A table of calculated maximum atomic spin moment, change in volume per atom and maximum gap near the Fermi level for point defects in crystals that contain aluminium

We calculated the maximum atomic spin moment, change in volume per atom and maximum gap near the Fermi level of 10 point defects in crystals that contain aluminium with r2SCAN, using the unnamed code, and collected the results in the table below.

```
crystal     crystal structure                      defect  max. spin moment of an atom (μB)  change in volume (%)  max. gap near the Fermi level (eV)
CaAl2O4                P2_1/m  Bi-doped, cell of 28 atoms                               0.2                 3.383                                2.50
ZnAl2O4                spinel  Se-doped, cell of 56 atoms                               0.4                 2.095                                2.71
BaAl2Se2S2               Cccm                      25% As                               0.4                 0.505                                2.35
NbAlO4                   C2/m   P-doped, cell of 48 atoms                               0.4                 2.490                                1.36
LaAlO3                   R-3c                    12.5% Ni                               1.0                 0.602                                1.89
AlBiO3                    R3c  Ti-doped, cell of 40 atoms                               0.8                -1.685                                2.12
AlGa2N3                  Imm2  Hg-doped, cell of 30 atoms                               0.2                 2.746                                2.08
AlGaIn2O6               P-6m2  Pb-doped, cell of 30 atoms                               0.2                 2.114                                1.16
Al2O3                    C2/m  Pb-doped, cell of 40 atoms                               0.2                 4.278                                2.71
AlN               zinc blende  Mn-doped, cell of 54 atoms                               3.4                 0.498                                1.83
```

The change in volume per atom ranged from -1.685 % for Ti-doped AlBiO3 to 4.278 % for Pb-doped Al2O3. The data showed a general tendency for the maximum atomic spin moment to be smaller where the change in volume per atom was larger. Against this tendency, the change in volume per atom of P-doped NbAlO4 (2.490 %) exceeded that of Pb-doped AlGaIn2O6 (2.114 %), while the maximum atomic spin moment of P-doped NbAlO4, at 0.4 μB, was larger than that of Pb-doped AlGaIn2O6, at 0.2 μB.